Below are the density of states near the Fermi level and degree of spin polarisation near the Fermi level of 6 crystals of three elements. All values come from calculations with PW91 in SIESTA 5.4.2.

| crystal | DOS within 0.2 eV of the Fermi level (states/eV per atom) | degree of spin polarisation (%) |
|---|---|---|
| Co2SiGe (Pmn2_1) | 0.49 | 29.2 |
| NbRuO4 (Cmmm) | 0.61 | 45.8 |
| Cs2CuF6 (Fm-3m) | 0.61 | 100.0 |
| CoAg2Sn (Pmm2) | 0.78 | 60.7 |
| Fe2PI (P-6m2) | 1.12 | 35.6 |
| Co2NiIr (Pmmm) | 1.50 | 33.3 |

In this table, the degree of spin polarisation near the Fermi level and the density of states near the Fermi level show no clear relation to each other. With 100.0 %, the degree of spin polarisation near the Fermi level of Cs2CuF6 is the highest in the table. The degree of spin polarisation near the Fermi level of Co2SiGe, 29.2 %, is the lowest.